This table holds the Debye temperature and elastic constant C44 of 10 crystals of space group R3m. The numbers come from PET-OMAD-S calculations run in UPET.

```
crystal,elastic Debye temperature (K),C44 (GPa)
HfTi3CN3,705,193
Al4TeSeC2,387,20
Zr2Ta3Si2C3,351,45
Al3GaSb2As2,296,28
Al3In2As5,290,26
Mg2SeS,268,12
InCdAsS,225,17
AgSbSeS,216,24
MgSe,203,10
AgInTe2,139,8
```

Crystals with a higher Debye temperature tend to have a higher elastic constant C44 as well. Take Al4TeSeC2 and Al3GaSb2As2. The Debye temperature of Al4TeSeC2 is higher (387 K vs. 296 K), but its elastic constant C44 is lower (20 GPa vs. 28 GPa). This goes against the trend. The elastic constant C44 is highest for HfTi3CN3 (193 GPa) and lowest for AgInTe2 (8 GPa). The mean elastic constant C44 is 86 GPa for the 3 crystals that contain carbon. It is 18 GPa for the remaining crystals. Keep in mind that some of these crystals exist only on paper. Calculations like these cannot tell whether all of them can be made.